Below are 10 crystals that contain silver with their mean nearest-neighbour distance and minimum direct gap. The values come from calculations with r2SCAN, run in the unnamed code. Unlike the other values, the mean atomic mass follows directly from the formula.

| crystal | structure | mean nearest-neighbour distance (Å) | mean atomic mass (u) | minimum direct gap (eV) |
|---|---|---|---|---|
| VAg3O4 | I-42m | 1.946 | 54.8 | 1.127 |
| KAg2AsO4 | I-42m | 2.008 | 49.2 | 1.535 |
| LaAgO2 | I4_1/amd | 2.418 | 69.7 | 1.764 |
| Ag2S3 | Fdd2 | 2.237 | 62.4 | 1.261 |
| LuAgS2 | I4_1/amd | 2.677 | 86.7 | 2.928 |
| TaAg2AsO6 | R-3 | 1.972 | 56.8 | 2.272 |
| AgNbO3 | C2/m | 1.990 | 49.8 | 1.823 |
| InAgS2 | I-42d | 2.501 | 71.7 | 0.819 |
| Ag2O3 | Fdd2 | 1.982 | 52.7 | 0.886 |
| AgGaS2 | R-3m | 2.378 | 60.4 | 1.702 |

At 2.677 Å, the mean nearest-neighbour distance of LuAgS2 is the largest here. The mean nearest-neighbour distance of VAg3O4, 1.946 Å, is the smallest. The mean nearest-neighbour distance and the mean atomic mass tend to go together. A larger mean nearest-neighbour distance usually comes with a higher mean atomic mass. An exception is KAg2AsO4. It has a larger mean nearest-neighbour distance than VAg3O4 (2.008 Å and 1.946 Å), yet a lower mean atomic mass (49.2 u and 54.8 u).